**Mean nearest-neighbour distance and surface energy of films that contain selenium**

Below are the mean nearest-neighbour distance and surface energy for 12 films that contain selenium. I computed every value with MACE-MPA-0 in MACE 0.3.16.

\begin{tabular}{lrrrr}
\hline
crystal & crystal structure & film & mean nearest-neighbour distance (Å) & surface energy (J/m²) \\
\hline
FePdAs2Se2(100) & P2\_1 & 11.7 Å & 2.3920 & 0.7 \\
Zn2CdSe2S(010) & Cm & 8.1 Å & 2.4021 & 0.3 \\
MgZnSeS(11-20) & P3m1 & 12.1 Å & 2.4037 & 0.3 \\
NiSbSe(001) & P2\_13 & 9.0 Å & 2.4510 & 0.5 \\
KNi2Se2(100) & I4/mmm & 5.8 Å & 2.4844 & 0.3 \\
MgCdSeS(11-20) & R3m & 6.2 Å & 2.4859 & 0.4 \\
BiSeCl(010) & Pnma & 4.2 Å & 2.6218 & 0.2 \\
NaLuSeS(110) & I4\_1md & 11.9 Å & 2.6776 & 0.6 \\
GePbSe2(110) & P4/mmm & 6.0 Å & 2.6797 & 0.0 \\
AgSbTeSe(11-20) & P3m1 & 8.5 Å & 2.7178 & 0.2 \\
SnSe(001) & rock salt & 12.0 Å & 2.7540 & 0.1 \\
PbSe(001) & rock salt & 18.6 Å & 2.9413 & 0.2 \\
\hline
\end{tabular}

Where the surface energy is higher, the mean nearest-neighbour distance is usually smaller. The rule is not strict. Compare NaLuSeS(110) and Zn2CdSe2S(010). The surface energy of NaLuSeS(110) is higher (0.6 J/m² against 0.3 J/m²), and still its mean nearest-neighbour distance is larger (2.6776 Å against 2.4021 Å). I get the smallest mean nearest-neighbour distance for FePdAs2Se2(100) (2.3920 Å) and the largest mean nearest-neighbour distance for PbSe(001) (2.9413 Å).